Here are 8 crystals that contain arsenic with their effective hole mass, effective electron mass and minimum direct gap. The values come from PBEsol calculations run in Elk. These runs start from structures that r2SCAN had already relaxed. The mean atomic mass column isn't a calculated result. It follows directly from the formula.

```
crystal       structure  mean atomic mass (u)  hole mass (mₑ)  electron mass (mₑ)  minimum direct gap (eV)
GaBSbAs             R3m                 69.30           0.142                0.30                      0.8
Al2SbAs             R3m                 62.66           0.188                0.09                      0.4
CaMg2AsP           P3m1                 38.92           0.306                0.38                      1.9
SrMg2AsP           P3m1                 48.43           0.306                0.37                      1.8
TiIrAs     half-Heusler                105.00           0.389                0.21                      0.7
TaRuAs     half-Heusler                118.98           0.627                0.23                      0.9
NbRuAs     half-Heusler                 89.63           0.637                0.29                      1.5
K2NaAsCl6         Fm-3m                 38.88           2.216                0.52                      3.2
```

On the whole, effective electron mass goes up with minimum direct gap: where the minimum direct gap is larger, the effective electron mass tends to be larger too. This does not hold for TaRuAs and GaBSbAs, though: the minimum direct gap of TaRuAs is larger (0.9 eV compared with 0.8 eV), yet its effective electron mass is smaller than that of GaBSbAs (0.23 mₑ compared with 0.30 mₑ).